Using GFN1-xTB in tblite 0.8.0, we computed the volume per atom and maximum zone-centre phonon frequency without LO shift of 19 crystals that contain phosphorus. The table summarizes what came out. The mean atomic mass in the table is not a calculated result. It follows directly from the formula.

| crystal | volume per atom (Å³) | mean atomic mass (u) | max. phonon at Γ, no LO shift (cm⁻¹) |
|---|---|---|---|
| In6AsP5 (Pm) | 26.85 | 76.6 | 340.7 |
| In4SbAs2P (Pmm2) | 29.04 | 95.2 | 325.7 |
| AlB7P4N4 (Pmm2) | 12.69 | 17.7 | 1214.8 |
| In3AsP2 (P6_3mc) | 27.07 | 80.2 | 349.5 |
| AlB3As2P2 (R3m) | 14.47 | 33.9 | 730.5 |
| In7As5P2 (R3m) | 27.60 | 88.6 | 340.4 |
| Al2AsP (F-43m) | 21.44 | 40.0 | 388.4 |
| AlGa5As3P3 (Pm) | 22.89 | 57.8 | 382.2 |
| AlGa3As3P (Pm) | 23.03 | 61.5 | 379.3 |
| In5AsP4 (Cm) | 26.86 | 77.3 | 344.9 |
| Ga5SbAs3P (Cm) | 24.59 | 72.6 | 299.0 |
| BP (Fmm2) | 16.05 | 20.9 | 916.6 |
| Al2Ga5InP8 (Cm) | 22.50 | 47.8 | 403.5 |
| In5As4P (Imm2) | 27.76 | 90.5 | 330.6 |
| In8SbP7 (Cm) | 27.39 | 78.6 | 344.4 |
| Al3As2P (I-4m2) | 21.52 | 43.6 | 400.7 |
| InP (Pa-3) | 23.90 | 72.9 | 338.3 |
| In8As7P (Pm) | 27.90 | 92.1 | 327.9 |
| Al7AsP6 (Cm) | 21.46 | 32.1 | 402.9 |

The volume per atom spans a range from 12.69 Å³ for AlB7P4N4 up to 29.04 Å³ for In4SbAs2P. In most rows, a larger volume per atom is paired with a higher mean atomic mass. Treat this as a tendency, not a rule. When Ga5SbAs3P and InP are compared, the tendency is reversed: Ga5SbAs3P has the larger volume per atom, 24.59 Å³ against 23.90 Å³, yet its mean atomic mass is lower, 72.6 u against 72.9 u.